For 18 crystals of two elements, we calculated the minimum optical phonon frequency, maximum zone-centre phonon frequency without LO shift and volume per atom with PET-OMAD-S, using UPET. The results are collected in the table below.

| crystal | min. optical phonon at Γ (cm⁻¹) | max. phonon at Γ, no LO shift (cm⁻¹) | volume per atom (Å³) |
|---|---|---|---|
| Si3C5 (P-43m) | 421.8 | 911 | 9.1 |
| Ge11C3 (Cm) | 66.3 | 620 | 17.4 |
| ScF3 (Fm-3m) | −203.4 | 451 | 9.1 |
| Li3Ge (Fm-3m) | 221.5 | 389 | 14.7 |
| NbP (NiAs type) | 179.5 | 387 | 15.6 |
| Ta3Si5 (P4/mmm) | 52.1 | 337 | 14.8 |
| MgRu (P4/mmm) | 209.5 | 331 | 15.0 |
| NbAl2 (I4/mmm) | 242.3 | 316 | 16.2 |
| AlAg (P2_13) | 61.1 | 286 | 16.3 |
| Al2Ga (CdI2 type) | 82.8 | 277 | 16.5 |
| Ta5As6 (P6_3/mcm) | −59.1 | 268 | 17.9 |
| VW2 (Fmmm) | 115.5 | 268 | 14.9 |
| TiW (Cmmm) | 131.7 | 235 | 15.6 |
| Cu3Se2 (P4mm) | 70.2 | 232 | 16.1 |
| SrPd2 (cubic Laves) | 81.6 | 219 | 19.6 |
| PdSe2 (Pa-3) | 54.4 | 191 | 19.4 |
| Ag2Au (CdI2 type) | 59.0 | 161 | 16.7 |
| RbBi2 (cubic Laves) | 41.6 | 89 | 35.9 |

The maximum zone-centre phonon frequency without LO shift and the volume per atom broadly move in opposite directions: a higher maximum zone-centre phonon frequency without LO shift usually goes with a smaller volume per atom. An example that departs from the trend is Ge11C3. Its maximum zone-centre phonon frequency without LO shift of 620 cm⁻¹ lies above the 268 cm⁻¹ of VW2, yet its volume per atom is larger: 17.4 Å³ against 14.9 Å³. In the phonon table, a negative frequency denotes an imaginary mode, which indicates that the structure is not stable in this form.